For 11 crystals of three elements, the formation energy, mean nearest-neighbour distance and density were calculated with WC. The program used was SIESTA. The table below shows the results.

```
crystal          structure  formation energy (eV/atom)  mean nearest-neighbour distance (Å)  density (g/cm³)
LiBeAs              P4/nmm                     −0.4939                                2.427             3.53
KYO2                  R-3m                     −2.9756                                2.414             4.21
Zr3N2O3             Cmc2_1                     −2.8630                                2.076             5.08
GaInSb2               Ima2                     −0.0817                                2.714             5.53
Zr3Ti4N7              C2/m                     −2.1460                                2.144             6.33
MgHgF3    cubic perovskite                     −2.5253                                2.156             7.41
TaNbP2                  Cm                     −1.0574                                2.521             8.92
TaNbSb4               P2/c                     −0.2022                                2.858             9.30
HfNb3N4              Pm-3m                     −1.5895                                2.213             9.83
CuAuSn2              P-3m1                     −0.0686                                2.681             9.99
TaNbN2                  Cm                     −1.5326                                2.205            11.67
```

The table shows a tendency for the formation energy to increase with the mean nearest-neighbour distance. Some crystals do not fit this tendency. KYO2 and Zr3Ti4N7 do not follow this tendency. KYO2 has the larger mean nearest-neighbour distance (2.414 Å against 2.144 Å), but its formation energy is lower (−2.9756 eV/atom against −2.1460 eV/atom).